**Crystals that contain niobium: band gap on the k-point mesh, formation energy, maximum atomic spin moment and volume per atom**

For 7 crystals that contain niobium, the table gives the band gap on the k-point mesh, formation energy, maximum atomic spin moment and volume per atom as calculated with PBE+U in VASP 6.6.1. Zero stands for any gap under 0.1 eV.

| crystal | structure | gap on the k-point mesh (eV) | formation energy (eV/atom) | max. spin moment of an atom (μB) | volume per atom (Å³) |
|---|---|---|---|---|---|
| RbEu2Nb3O10 | P4/mmm | 0.0 | -3.14 | 6.68 | 15.4 |
| Eu3NbB7 | Cmcm | 0.0 | -0.07 | 6.65 | 13.4 |
| K2Nb4Mn2O13 | C2/m | 1.7 | -2.79 | 4.59 | 15.1 |
| NbMn3Cu2O8 | P6_3mc | 0.0 | -1.93 | 4.21 | 11.5 |
| Nb2Mn2PbO9 | Cmc2_1 | 0.0 | -2.38 | 3.96 | 13.6 |
| Nb2Co2Ni2O9 | P-3c1 | 2.4 | -2.10 | 2.69 | 11.1 |
| Nb2VZnO8 | P2 | 1.5 | -2.66 | 1.00 | 11.4 |

Looking at the maximum atomic spin moment column, the largest value belongs to RbEu2Nb3O10 (6.68 μB) and the smallest to Nb2VZnO8 (1.00 μB). On the whole, the volume per atom is larger where the maximum atomic spin moment is larger. The tendency does not hold for Eu3NbB7 and K2Nb4Mn2O13: Eu3NbB7 has the larger maximum atomic spin moment, 6.65 μB against 4.59 μB, but a smaller volume per atom, 13.4 Å³ against 15.1 Å³.